In a series of UPET calculations with PET-OMAD-S, the density, shear modulus and volume per atom were determined for 10 crystals of space group P31m, and the table summarizes the outcome. The column giving the mean atomic mass is determined by the formula of each crystal rather than by the calculations.

| crystal | density (g/cm³) | mean atomic mass (u) | shear modulus (GPa) | volume per atom (Å³) |
|---|---|---|---|---|
| Al5BN6 | 3.31 | 19 | 135.2 | 9.606 |
| Ti3Ta3Si2B | 9.47 | 84 | 106.0 | 14.681 |
| Al6PN5 | 3.10 | 22 | 92.2 | 11.739 |
| NbV5C3 | 6.36 | 43 | 85.6 | 11.132 |
| Mg3Si2GeN6 | 3.52 | 24 | 83.7 | 11.239 |
| Zn6TeS5 | 4.59 | 57 | 31.2 | 20.500 |
| AlIn5P6 | 4.45 | 66 | 31.1 | 24.488 |
| MgZn3Cd2Se3S3 | 4.66 | 65 | 22.0 | 23.096 |
| Cd6SeS5 | 5.00 | 76 | 16.1 | 25.289 |
| Cd5HgTe6 | 6.16 | 127 | 12.6 | 34.320 |

Crystals with a larger volume per atom tend to have a lower shear modulus, although the trend is not strict. One pair that departs from this trend is Ti3Ta3Si2B and NbV5C3. Although the volume per atom of Ti3Ta3Si2B is larger (14.681 Å³ compared with 11.132 Å³), its shear modulus of 106.0 GPa is higher than the 85.6 GPa found for NbV5C3. Of all the crystals listed, Al5BN6 shows the highest shear modulus (135.2 GPa) and Cd5HgTe6 the lowest (12.6 GPa). Calculations of this kind do not show whether all of these crystals can actually be made, and some of them exist only on paper.